Calculated values of the degree of spin polarisation near the Fermi level, mean nearest-neighbour distance, maximum atomic spin moment and density of states near the Fermi level are reported here for 6 crystals that contain nitrogen. All calculations were carried out in VASP at the AM05 level.

```
crystal	degree of spin polarisation (%)	mean nearest-neighbour distance (Å)	max. spin moment of an atom (μB)	DOS within 0.2 eV of the Fermi level (states/eV per atom)
MgVN2 (P6_3/mmc)	24.81	2.06	0.503	0.466
TiCr3N4 (Pm-3m)	49.40	2.06	2.248	0.818
CrWN2 (Imm2)	14.86	2.06	0.954	0.620
TaCrN2 (P4/mmm)	2.24	2.11	2.353	0.432
MnAg2N2 (P-3m1)	35.93	2.16	2.452	0.414
CrInCN (P4/mmm)	57.72	2.22	2.729	0.576
```

Where the mean nearest-neighbour distance is larger, the maximum atomic spin moment is mostly larger too.